## Crystals that contain selenium and their shear modulus and electronic permittivity

Below, 7 crystals that contain selenium are compared by their shear modulus and electronic permittivity. Every entry is a calculated result, obtained with PBE in the unnamed code.

```
crystal,structure,shear modulus (GPa),electronic relative permittivity
K3PSe2S2,Fmm2,7,3.739
Li3PSe2S2,Fmm2,8,4.832
Mg3Te2Se,P3m1,13,5.306
Mg3Zn3TeSe3S2,P31m,20,5.891
BaSe,rock salt,21,5.229
ZnBe3Te2SeS,Cm,40,6.960
ZnBe3TeSe2S,Cm,42,6.536
```

The electronic permittivity ranges from 3.739 for K3PSe2S2 to 6.960 for ZnBe3Te2SeS. The electronic permittivity and the shear modulus tend to increase together. The tendency does not hold for Mg3Te2Se and BaSe: Mg3Te2Se has the higher electronic permittivity, 5.306 against 5.229, but a lower shear modulus, 13 GPa against 21 GPa. Among the 3 entries that contain zinc, the mean electronic permittivity is 6.462. Among the other entries, it is 4.777.

Not all of these crystals are necessarily possible to make. Calculations of this kind cannot show this, and some crystals exist only on paper.